# Values of effective electron mass and band gap for crystals that contain potassium

Calculations with MS2 in VASP 6.6.1 gave effective electron mass and band gap for 8 crystals that contain potassium. The table collects the results. Before these calculations, all structures were relaxed with r2SCAN.

| crystal | structure | electron mass (mₑ) | band gap (eV) |
|---|---|---|---|
| K4CdP2 | R-3m | 0.3 | 1.16 |
| K2Bi4S7 | C2/c | 0.9 | 1.56 |
| K2VAgS4 | Fddd | 6.0 | 1.64 |
| K2Sb4S7 | C2/c | 0.7 | 1.73 |
| K4NbVAg2S8 | F222 | 4.5 | 1.74 |
| K2P4S7 | C2/c | 0.9 | 1.95 |
| K2As4S7 | C2/c | 1.6 | 2.06 |
| KNaBeF4 | P6_3 | 0.7 | 6.69 |

No clear link between the effective electron mass and the band gap appears in these data.